Volume per atom and minimum optical phonon frequency of crystals of space group P4/mmm, calculated values

We report the volume per atom and minimum optical phonon frequency of 9 crystals of space group P4/mmm. Each value was calculated with r2SCAN+D3(BJ), as implemented in the unnamed plane-wave code.

| crystal | volume per atom (Å³) | min. optical phonon at Γ (cm⁻¹) |
|---|---|---|
| SrCaSbI | 35.4 | 37 |
| TaNbC2 | 11.1 | 184 |
| Ca2LuTaO6 | 13.6 | −207 |
| Ca2TaAlO6 | 11.4 | −83 |
| Ca2ScTaO6 | 12.7 | −132 |
| BaYSe2F | 26.8 | 46 |
| Ca2TaTlO6 | 14.0 | −216 |
| TiAlRu2 | 13.7 | 162 |
| SrZrTeO2 | 21.1 | −171 |

The highest minimum optical phonon frequency in the set belongs to TaNbC2, at 184 cm⁻¹, while Ca2TaTlO6 has the lowest minimum optical phonon frequency, at −216 cm⁻¹. No systematic trend connects the volume per atom with the minimum optical phonon frequency in the table. Averaged over the 5 crystals that contain oxygen, the minimum optical phonon frequency is −162 cm⁻¹, against 107 cm⁻¹ for the other crystals.

Where the table lists a negative phonon frequency, the frequency is imaginary, and the structure is unstable in the form considered.